The table below lists the change in volume per atom, distance to the site's neighbours and substitution energy of 11 point defects in crystals that contain sulfur, calculated with PET-MAD-S 1.6 in UPET.

```
crystal     crystal structure                      defect  change in volume (%)  mean distance to neighbours (Å)  substitution energy (eV)
Cu3SbS4                 I-42m  Sn-doped, cell of 32 atoms                -0.207                             2.43                    -1.058
Pb5TeSeS3                 R3m  In-doped, cell of 40 atoms                -0.739                             2.75                     0.508
CaPbS2                   R-3m  Bi-doped, cell of 28 atoms                 2.776                             3.06                     3.424
La2SeS                 P4/mmm  Cl-doped, cell of 32 atoms                 0.362                             3.13                     1.128
ZrSO                   P4/nmm  Lu-doped, cell of 24 atoms                 1.019                             2.26                     0.104
CuCSN                     R3m  Se-doped, cell of 32 atoms                 1.660                             1.82                     0.568
SnS                      Pnma  Se-doped, cell of 32 atoms                 0.716                             2.76                     0.136
SnPb5Te4S2                 Pm  Sb-doped, cell of 24 atoms                -0.813                             3.14                     1.434
ZrSiS                  P4/nmm  Se-doped, cell of 24 atoms                 1.152                             2.76                     0.592
CdS               zinc blende  Lu-doped, cell of 32 atoms                 0.474                             2.55                    -2.636
GaCd2CuS4               I-42m  Ag-doped, cell of 40 atoms                 1.419                             2.55                     0.181
```

In general, a larger distance to the site's neighbours goes with a higher substitution energy in this table, though not in every case. Compared with Se-doped CuCSN, Lu-doped CdS has the larger distance to the site's neighbours (2.55 Å against 1.82 Å), but its substitution energy, -2.636 eV, is lower than the 0.568 eV of Se-doped CuCSN. Of all entries, Sb-doped SnPb5Te4S2 has the largest distance to the site's neighbours (3.14 Å) and Se-doped CuCSN the smallest (1.82 Å).

Each defect is neutral, and its energy is given for atoms exchanged with the pure elements.